## Calculation record: lattice parameter a, bulk modulus and minimum optical phonon frequency of crystals of space group P2

Listed below are 12 crystals of space group P2 with their lattice parameter a, bulk modulus and minimum optical phonon frequency, calculated in UPET at the PET-MAD-S 1.6 level.

| crystal | a (Å) | bulk modulus (GPa) | min. optical phonon at Γ (cm⁻¹) |
|---|---|---|---|
| AuPdSn6Bi2 | 6.587 | 53.95 | 32.5 |
| TaNbMoSi6 | 4.682 | 176.95 | 154.8 |
| TaNbSi4 | 4.764 | 161.84 | 124.7 |
| ZnCdW2O8 | 4.845 | 133.69 | 64.0 |
| NbVMoSi6 | 4.627 | 176.95 | 182.3 |
| Na6WSnO8 | 5.429 | 71.12 | 75.2 |
| Si4GeSn3 | 5.869 | 62.34 | 60.1 |
| ZrTiMoSi6 | 4.719 | 153.37 | 154.8 |
| HfVMoSi6 | 4.676 | 162.47 | 134.9 |
| GaCuW2O8 | 4.602 | 159.82 | 90.2 |
| TaNbAl4 | 5.007 | 119.82 | 49.7 |
| ZrWGe4 | 6.850 | 129.45 | 86.6 |

- A mean bulk modulus of 62.47 GPa is found for the 3 crystals that contain tin, compared with 152.71 GPa for the rest.
- Across the table, the minimum optical phonon frequency mostly increases with the bulk modulus.
- The tendency does not hold for TaNbSi4 compared with ZrTiMoSi6. Although the bulk modulus of TaNbSi4 is higher, at 161.84 GPa against 153.37 GPa, its minimum optical phonon frequency of 124.7 cm⁻¹ is lower than the 154.8 cm⁻¹ of ZrTiMoSi6.